### A table of band gap, electron affinity, ionisation energy and surface energy relative to the bulk and H2 for films with (100) faces that contain tin

Each row of the table is one of 6 films with (100) faces that contain tin, and the columns give the band gap, electron affinity, ionisation energy and surface energy relative to the bulk and H2. These numbers were not measured but calculated, with r2SCAN in VASP.

| crystal | crystal structure | film | band gap (eV) | electron affinity (eV) | ionisation energy (eV) | surface energy against bulk and H2 (J/m²) |
|---|---|---|---|---|---|---|
| Si3Sn(100) | P2/m | 5.7 Å, H-capped | 1.5 | 3.49 | 4.99 | 0.2 |
| GeSn(100) | Pmna | 8.6 Å, H-capped | 0.8 | 3.76 | 4.60 | 0.3 |
| Si2Ge3Sn(100) | Pmn2_1 | 4.0 Å, H-capped | 2.3 | 2.85 | 5.13 | 0.2 |
| SiSn(100) | Imm2 | 6.3 Å, H-capped | 1.6 | 3.21 | 4.80 | 0.2 |
| Si2Sn(100) | I-4m2 | 4.1 Å, H-capped | 1.6 | 3.38 | 4.96 | 0.2 |
| Si3GeSn2(100) | Imm2 | 6.1 Å, H-capped | 1.0 | 3.63 | 4.67 | 0.2 |

There is a tendency in the table: where the band gap is larger, the electron affinity is usually smaller. It is a tendency, not a strict law, so some crystals may not follow it. The band gap spans a range from 0.8 eV for GeSn(100) up to 2.3 eV for Si2Ge3Sn(100). These are the smallest and largest values in the table.